These are my r2SCAN+rVV10 results from the unnamed code for 6 crystals of space group P4/mmm that contain oxygen, listing the density and longitudinal speed of sound of each.

\begin{tabular}{lrr}
\hline
crystal & density (g/cm³) & longitudinal speed of sound (km/s) \\
\hline
ScPb2SbO6 & 8.485 & 5.8 \\
HfAl2PbO6 & 8.848 & 6.8 \\
HfAl2SnO6 & 7.461 & 7.3 \\
SrHfAl2O6 & 6.989 & 7.8 \\
MgHfAl2O6 & 6.240 & 8.0 \\
CaHfAl2O6 & 6.370 & 8.2 \\
\hline
\end{tabular}

I get the highest density for HfAl2PbO6, 8.848 g/cm³, and the lowest density for MgHfAl2O6, 6.240 g/cm³. As a rough trend, the entries with a higher density have a lower longitudinal speed of sound.

It doesn't hold for every pair. For HfAl2PbO6 I get a density of 8.848 g/cm³ and a longitudinal speed of sound of 6.8 km/s, for ScPb2SbO6 a density of 8.485 g/cm³ and a longitudinal speed of sound of 5.8 km/s, so HfAl2PbO6 has the higher density but its longitudinal speed of sound is higher. Going down the group (MgHfAl2O6 6.240 g/cm³, CaHfAl2O6 6.370 g/cm³, SrHfAl2O6 6.989 g/cm³), the density rises at every step.